Crystals of space group P4mm: formation energy, mean nearest-neighbour distance and maximum zone-centre phonon frequency without LO shift

Using PET-OMat-S in UPET, we calculated the formation energy, mean nearest-neighbour distance and maximum zone-centre phonon frequency without LO shift of 19 crystals of space group P4mm, and the results are listed below.

| crystal | formation energy (eV/atom) | mean nearest-neighbour distance (Å) | max. phonon at Γ, no LO shift (cm⁻¹) |
|---|---|---|---|
| ScAlInN3 | -0.82 | 2.1466 | 746 |
| Hf2VMoN4 | -1.20 | 2.0943 | 643 |
| NiPtSi2 | -0.48 | 2.3747 | 393 |
| Pd3PtSi4 | -0.51 | 2.4632 | 377 |
| Co2Pd2PtSi5 | -0.28 | 2.5173 | 374 |
| TiVMnFe | -0.33 | 2.5028 | 371 |
| Ti2Al3NiRu4 | -0.70 | 2.5974 | 369 |
| Al2CuRh | -0.50 | 2.5345 | 341 |
| MnCr3GaSn | 0.13 | 2.5018 | 316 |
| CaGa2Si2 | -0.05 | 2.6481 | 312 |
| SrHfSb2S2 | -0.98 | 2.7649 | 274 |
| Fe3NiPt | -0.07 | 2.5309 | 274 |
| Al3CuAg3Pt | -0.19 | 2.6845 | 269 |
| Fe2Co3Pt3 | -0.12 | 2.5419 | 241 |
| Zn2CdAsP | -0.01 | 2.5415 | 240 |
| Mn3Ir3Sn2 | -0.01 | 2.6820 | 234 |
| ZrMnCu2 | 0.03 | 2.6473 | 234 |
| FePdRh2 | 0.00 | 2.6624 | 231 |
| Zn2GeAsP | 0.10 | 2.5374 | 216 |

There is a general tendency for the maximum zone-centre phonon frequency without LO shift to be lower in crystals whose formation energy is higher. Exceptions exist. For Co2Pd2PtSi5, the formation energy is -0.28 eV/atom and the maximum zone-centre phonon frequency without LO shift 374 cm⁻¹, for SrHfSb2S2 they are -0.98 eV/atom and 274 cm⁻¹, so the formation energy of Co2Pd2PtSi5 is higher while its maximum zone-centre phonon frequency without LO shift is higher. The highest formation energy in the table belongs to MnCr3GaSn (0.13 eV/atom). The lowest formation energy belongs to Hf2VMoN4 (-1.20 eV/atom). These calculations do not tell us whether all of these crystals can actually be made, and some of them exist only on paper.